Listed below are the mean nearest-neighbour distance, effective electron mass and minimum direct gap of 9 crystals that contain hydrogen. All values were obtained from PBE calculations in VASP.

| crystal | structure | mean nearest-neighbour distance (Å) | electron mass (mₑ) | minimum direct gap (eV) |
|---|---|---|---|---|
| Cs4HBr2F | Cmmm | 3.173 | 0.8 | 3.44 |
| Rb3NaH4 | Pmmm | 2.793 | 0.5 | 2.39 |
| BiHS | P4/nmm | 2.595 | 0.2 | 1.41 |
| LaH2Cl | P6/mmm | 2.503 | 0.8 | 2.54 |
| TaHO3 | R-3 | 1.638 | 0.7 | 3.07 |
| ZrTeH2O6 | R-3 | 1.573 | 1.1 | 2.83 |
| MoPbH2O6 | R-3 | 1.567 | 0.7 | 1.07 |
| CsPH2O4 | P2_1/m | 1.486 | 0.5 | 5.21 |
| KInH2O2 | Amm2 | 1.441 | 0.6 | 1.37 |

Sorting the crystals by minimum direct gap does not produce any clear ordering in mean nearest-neighbour distance. With 3.173 Å, the mean nearest-neighbour distance of Cs4HBr2F is the largest in the set. With 1.441 Å, that of KInH2O2 is the smallest.